The following table holds calculated values. It gives the volume per atom and density for 17 crystals that contain silicon. The calculations used r2SCAN in the unnamed plane-wave code. The formula of each crystal gives its mean atomic mass. No calculation is involved in that value.

| crystal | volume per atom (Å³) | density (g/cm³) | mean atomic mass (u) |
|---|---|---|---|
| Si3As4 (P6_3/m) | 24.8 | 3.7 | 54.8 |
| Li2HgSiSe4 (Ama2) | 24.4 | 4.7 | 69.8 |
| Pt4Si3Ge (Pm) | 15.4 | 12.6 | 117.2 |
| Ti3MoSi2C6 (C2) | 12.1 | 4.2 | 30.6 |
| Ti2Co2MoSi3 (Cmcm) | 13.1 | 6.2 | 49.2 |
| CoNi2W2Si4 (P3m1) | 13.9 | 8.7 | 72.9 |
| Si3Ge9Sn4 (P3m1) | 25.2 | 5.0 | 75.8 |
| TaW3Si4Ge4 (Cm) | 14.5 | 10.9 | 94.6 |
| TiSiC2 (Cm) | 11.7 | 3.5 | 25.0 |
| ZrNbMo2Si8 (Amm2) | 14.9 | 5.6 | 50.1 |
| Si2C (P3m1) | 12.8 | 3.0 | 22.7 |
| SiC (wurtzite) | 10.3 | 3.2 | 20.0 |
| CrWSi4 (C2/m) | 12.6 | 7.7 | 58.0 |
| Hf6Co3NiSi6 (Cm) | 15.0 | 10.2 | 92.2 |
| SiGeSnN4 (Cm) | 10.4 | 6.3 | 39.4 |
| TaWSi2C4 (P3m1) | 11.9 | 8.2 | 58.6 |
| ZrSiGe2O8 (Cmmm) | 9.8 | 5.6 | 32.7 |

Where the density is higher, the mean atomic mass is usually higher too. Compare SiGeSnN4 with Li2HgSiSe4. The density is higher for SiGeSnN4 (6.3 g/cm³ against 4.7 g/cm³). The mean atomic mass is lower for SiGeSnN4 (39.4 u against 69.8 u). This runs against the tendency. Li2HgSiSe4 is less dense than SiGeSnN4, although its atoms are heavier. The reason is the space they occupy. The volume per atom of Li2HgSiSe4 is 24.4 Å³, against 10.4 Å³ for SiGeSnN4. Since density is mean atomic mass over volume per atom, this explains the difference. The comparison of CrWSi4 with Si3Ge9Sn4 also runs against the tendency. The density is 7.7 g/cm³ for CrWSi4 and 5.0 g/cm³ for Si3Ge9Sn4, so it is higher for CrWSi4. The mean atomic mass is 58.0 u for CrWSi4 and 75.8 u for Si3Ge9Sn4, so it is lower for CrWSi4. For Si3Ge9Sn4, the volume per atom is 25.2 Å³. For CrWSi4, it is 12.6 Å³. This gap in volume makes Si3Ge9Sn4 less dense, even with its heavier atoms. Density is simply mean atomic mass over volume per atom. 4 crystals in the table contain tungsten. Their mean density is 8.9 g/cm³. The mean for the other crystals is 5.7 g/cm³.